Calculated surface energy and work function of films that contain rhodium

The table lists surface energy and work function for 8 films that contain rhodium, calculated with PBE in GPAW.

```
crystal            crystal structure    film  surface energy (J/m²)  work function (eV)
RhIr(110)                       Pmmm   6.7 Å                    2.2                 5.2
RhGe(100)                       Pnma  11.4 Å                    1.9                 4.5
FeRh(110)                  CsCl type  17.0 Å                    1.9                 4.8
Rh2SiGe(100)                  Pmn2_1   9.6 Å                    1.5                 4.6
Al4CuRh(100)                    I422   9.1 Å                    1.4                 4.3
RhSi(001)                      P2_13   4.7 Å                    1.3                 4.5
LaRhSi3(100)                    I4mm   6.4 Å                    1.1                 3.9
Li2Ga4PtRh(10-10)               R-3m   6.3 Å                    1.0                 4.1
```

- Of all entries, RhIr(110) reaches the highest surface energy, 2.2 J/m², while Li2Ga4PtRh(10-10) has the lowest surface energy, 1.0 J/m².
- On the whole, the work function is larger for crystals whose surface energy is higher.
- The tendency fails for RhGe(100) compared with Rh2SiGe(100). Its surface energy is higher (1.9 J/m² against 1.5 J/m²), but its work function is smaller (4.5 eV against 4.6 eV).
- Crystals that contain silicon (3 in the table) average 1.3 J/m² in surface energy, while the others average 1.7 J/m².